The table below gives the densities of states near the Fermi level of 14 crystals of space group C222, as calculated with LDA in GPAW 26.7.0. Before these calculations, the structures were relaxed with PBEsol. The mean atomic mass is listed for reference. It follows from the formula and is not a result of the calculations.

```
crystal	DOS within 0.2 eV of the Fermi level (states/eV per atom)	mean atomic mass (u)
NbW2Si6	0.248	70
CdNiGe8	0.394	75
AlPd2Ge	0.453	78
InPd2Ge	0.493	100
In8CdNi	0.433	109
CdNiSn8	0.478	112
NiAuSn8	0.396	121
AgAuSn8	0.464	125
AuPdSn4Sb4	0.473	127
AuSn8Sb	0.477	127
SiGePb2	0.484	129
AuPdBi4Sb4	0.540	163
CdNiPb8	0.533	183
CdNiBi8	0.550	184
```

- The density of states near the Fermi level is highest for CdNiBi8 (0.550 states/eV per atom) and lowest for NbW2Si6 (0.248 states/eV per atom).
- Where the mean atomic mass is higher, the density of states near the Fermi level is mostly higher too.
- An exception is seen with AgAuSn8 and InPd2Ge: AgAuSn8 has the higher mean atomic mass (125 u against 100 u), yet its density of states near the Fermi level (0.464 states/eV per atom) is lower than that of InPd2Ge (0.493 states/eV per atom).
- Another case of this kind is given by NiAuSn8 and AlPd2Ge. The mean atomic mass of NiAuSn8 is higher, at 121 u against 78 u, but the density of states near the Fermi level of NiAuSn8 is lower, with 0.396 states/eV per atom compared with 0.453 states/eV per atom for AlPd2Ge.
- When one element is exchanged for heavier members of the same group, as in CdNiGe8 0.394 states/eV per atom, CdNiSn8 0.478 states/eV per atom, CdNiPb8 0.533 states/eV per atom, the density of states near the Fermi level rises at each step.